# Crystals that contain calcium: minimum optical phonon frequency and volume per atom

Listed below are minimum optical phonon frequency and volume per atom of 12 crystals that contain calcium. Every value was calculated with PET-OMAD-S using UPET.

\begin{tabular}{lrrr}
\hline
crystal & structure & min. optical phonon at Γ (cm⁻¹) & volume per atom (Å³) \\
\hline
Ca2Bi & I4/mmm & 52 & 32.006 \\
CaSn2BiAs & P3m1 & 48 & 29.732 \\
Ca2Mg3Si & R-3m & 102 & 24.251 \\
CaGa2As2 & R-3m & 73 & 22.608 \\
CaMg14Ta & P-6m2 & 69 & 22.448 \\
CaSiAsP & I2\_12\_12\_1 & 66 & 22.250 \\
Ca2Hf2SiCl5 & Immm & 52 & 22.244 \\
SrCaNCl & R3m & 116 & 20.314 \\
CaGaSnH & P3m1 & 134 & 19.474 \\
CaZn2P2 & P-3m1 & 90 & 18.501 \\
CaZn5 & P6/mmm & 79 & 16.694 \\
CaLi2PbO4 & I-42m & 185 & 12.289 \\
\hline
\end{tabular}

Ca2Bi shows the largest volume per atom here (32.006 Å³), CaLi2PbO4 the smallest (12.289 Å³). A tendency is clear: where the volume per atom is larger, the minimum optical phonon frequency is mostly lower. Ca2Mg3Si runs against this: its volume per atom is larger than that of Ca2Hf2SiCl5 (24.251 Å³ against 22.244 Å³), yet its minimum optical phonon frequency, 102 cm⁻¹, is higher than the 52 cm⁻¹ of Ca2Hf2SiCl5.